Table of elastic constant C44 and transverse speed of sound for crystals that contain oxygen

For 10 crystals that contain oxygen I calculated the elastic constant C44 and transverse speed of sound with SevenNet-l3i5, using SevenNet 0.13.0, and collected the results below.

```
crystal      structure  C44 (GPa)  transverse speed of sound (km/s)
VGaSi2O8         I-4m2       52.0                             4.107
LaAl2BiO6        Fm-3m      134.1                             3.773
Sr4CaO5           I4/m       53.7                             3.503
Ca3Hf4SnO12       Im-3       79.1                             3.416
Hf2SiGeO8          I-4       72.6                             3.370
LuAlIn2O6           R3       67.8                             3.107
ZnCdO2             R3m       19.6                             2.041
TiO2            P6_222        2.7                             1.958
CsLiMoO4         F-43m       17.0                             1.862
Ag8O3F           P-3m1       32.3                             1.768
```

Of all the crystals here, Ag8O3F has the lowest transverse speed of sound, 1.768 km/s, and VGaSi2O8 the highest, 4.107 km/s. Crystals with a higher elastic constant C44 mostly have a higher transverse speed of sound as well, though not in every case. This does not hold for Ca3Hf4SnO12 and VGaSi2O8, though: the elastic constant C44 of Ca3Hf4SnO12 is higher (79.1 GPa compared with 52.0 GPa), yet its transverse speed of sound is lower than that of VGaSi2O8 (3.416 km/s compared with 4.107 km/s).